The table below lists the work function and density of states near the Fermi level of 6 films with (10-10) faces, all calculated at the LDA level with GPAW 26.7.0. Before these calculations, the structures were relaxed using r2SCAN.

```
crystal        crystal structure    film  work function (eV)  DOS within 0.2 eV of the Fermi level (states/eV per atom)
AlP(10-10)             NiAs type  15.5 Å                 5.8                                                      0.240
RhB(10-10)             NiAs type   8.7 Å                 4.7                                                      0.244
NbN(10-10)             NiAs type  10.1 Å                 4.3                                                      0.403
ZrHfC2(10-10)               R-3m   4.7 Å                 4.1                                                      0.884
Hf(10-10)                    hcp  21.9 Å                 4.1                                                      1.052
Y(10-10)                     hcp  18.7 Å                 3.4                                                      1.992
```

A larger work function tends to go with a lower density of states near the Fermi level in this table.